For 8 crystals with the rock-salt structure, the Debye temperature and density given below were calculated with PBEsol using GPAW.

```
crystal  elastic Debye temperature (K)  density (g/cm³)
RbCl                            174.29              2.9
CsCl                            135.66              3.4
BaS                             255.71              4.4
ZnS                             419.00              5.1
ZnSe                            311.42              6.6
ZnO                             501.44              7.0
HfGe                            270.03             10.7
WC                              514.23             15.9
```

The Debye temperature and the density tend to rise together in this table. Take ZnS and HfGe. The Debye temperature of ZnS is higher, 419.00 K against 270.03 K, but its density, 5.1 g/cm³, is lower than that of HfGe, 10.7 g/cm³. Averaged over the 3 crystals that contain zinc, the Debye temperature is 410.62 K, compared with 269.98 K for the remaining entries. In the series ZnO 501.44 K, ZnS 419.00 K, ZnSe 311.42 K, where one element moves down its group of the periodic table, the Debye temperature falls at each step.